# Defect formation energy and maximum gap near the Fermi level of point defects in crystals that contain silicon

CP2K calculations at the LDA level gave the defect formation energy and maximum gap near the Fermi level of the 16 point defects in crystals that contain silicon listed here.

| crystal | crystal structure | defect | defect formation energy (eV) | max. gap near the Fermi level (eV) |
|---|---|---|---|---|
| Si5Ge3 | P3m1 | Ge-on-Si antisite (site 3 of 5), cell of 32 atoms | -0.1 | 0.25 |
| SiGe3 | P6_3mc | Si-on-Ge antisite (next to 1 Ge and 3 Si), cell of 32 atoms | -0.1 | 0.29 |
| SiGe | Cm | Si interstitial, cell of 37 atoms | 3.7 | 0.31 |
| Si7Ge | R3m | Si vacancy (site 2 of 7), cell of 31 atoms | 3.1 | 0.33 |
| SiGe9 | I-4 | Ge-on-Si antisite, cell of 40 atoms | 0.0 | 0.37 |
| Si | R-3m | O interstitial, −2% biaxial strain in the (111) plane, cell of 33 atoms | -2.8 | 0.48 |
| La3AgSiS7 | P6_3 | La interstitial, cell of 25 atoms | 1.3 | 0.59 |
| Si2C3 | I-4m2 | C vacancy (site 4 of 4), cell of 49 atoms | 3.4 | 0.78 |
| SiSe2 | Ibam | Se interstitial, cell of 49 atoms | 1.3 | 1.37 |
| SiC | P6_3mc | C-on-Si antisite (site 2 of 2), cell of 32 atoms | 4.3 | 1.55 |
| SiGe2SnO8 | P2 | O vacancy (site 4 of 4), cell of 23 atoms | 4.5 | 2.02 |
| SiGe5N8 | I-4 | H interstitial, cell of 29 atoms | 1.8 | 2.67 |
| Ge2SiN4 | Pm | Si vacancy (site 2 of 2), cell of 27 atoms | 11.0 | 2.74 |
| Si5GeN8 | I-4 | Ge-on-Si antisite (site 2 of 2), cell of 28 atoms | 2.2 | 3.52 |
| TiSi2O6 | C222 | O vacancy (next to 2 Si), cell of 35 atoms | 5.7 | 3.75 |
| SiO2 | C2 | O vacancy (site 3 of 5), cell of 23 atoms | 5.8 | 5.25 |

The defect formation energy is highest for the Si vacancy in Ge2SiN4 (11.0 eV) and lowest for the O interstitial in Si (-2.8 eV). The maximum gap near the Fermi level tends to be larger where the defect formation energy is higher. The Si interstitial in SiGe runs against this: its defect formation energy is higher than that of the Se interstitial in SiSe2 (3.7 eV against 1.3 eV), but its maximum gap near the Fermi level is smaller (0.31 eV against 1.37 eV). The 3 crystals that contain oxygen have a mean defect formation energy of 5.3 eV, the others one of 2.2 eV. Each defect is neutral, and its energy assumes that atoms are exchanged with the pure elements.